## Computed minimum direct gap, electron affinity and ionisation energy for a set of sheets that contain selenium

The table below lists the minimum direct gap, electron affinity and ionisation energy of 13 sheets that contain selenium. All values were calculated with PBE in GPAW 26.7.0.

\begin{tabular}{lrrr}
\hline
crystal & minimum direct gap (eV) & electron affinity (eV) & ionisation energy (eV) \\
\hline
Al3Se2S & 2.02 & 3.93 & 5.9 \\
Ga2In2Te2SeS & 1.59 & 4.28 & 5.6 \\
Ga3In3Te2Se4 & 1.49 & 4.30 & 5.7 \\
SiSeS & 1.40 & 3.24 & 6.2 \\
Hf3SeS5 & 1.22 & 5.06 & 6.1 \\
Pb2TeSe & 1.09 & 3.43 & 4.5 \\
GeBiSbSe4 & 1.03 & 4.76 & 5.5 \\
Bi4Se3O3 & 0.91 & 5.07 & 5.7 \\
Zr2SeS3 & 0.89 & 5.27 & 6.1 \\
Sn3Se4S2 & 0.87 & 5.24 & 6.1 \\
ZrHf2Se3S3 & 0.84 & 5.07 & 5.8 \\
ZrHfSnSe6 & 0.55 & 5.68 & 5.8 \\
Zr2TeSe3 & 0.39 & 5.36 & 5.7 \\
\hline
\end{tabular}

The minimum direct gap ranges from 0.39 eV for Zr2TeSe3 to 2.02 eV for Al3Se2S. As a rule, crystals with a larger minimum direct gap are seen to have a smaller electron affinity, although there are exceptions. An exception to this tendency is formed by Ga3In3Te2Se4 and Pb2TeSe. The minimum direct gap of Ga3In3Te2Se4 is larger (1.49 eV against 1.09 eV), yet its electron affinity (4.30 eV) is larger than that of Pb2TeSe (3.43 eV). Another exception is seen when Al3Se2S is compared with SiSeS. Although the minimum direct gap of Al3Se2S is larger (2.02 eV versus 1.40 eV), the electron affinity of Al3Se2S is larger, with 3.93 eV against 3.24 eV. A mean minimum direct gap of 0.67 eV is found for the 4 crystals that contain zirconium, and one of 1.29 eV for all the others.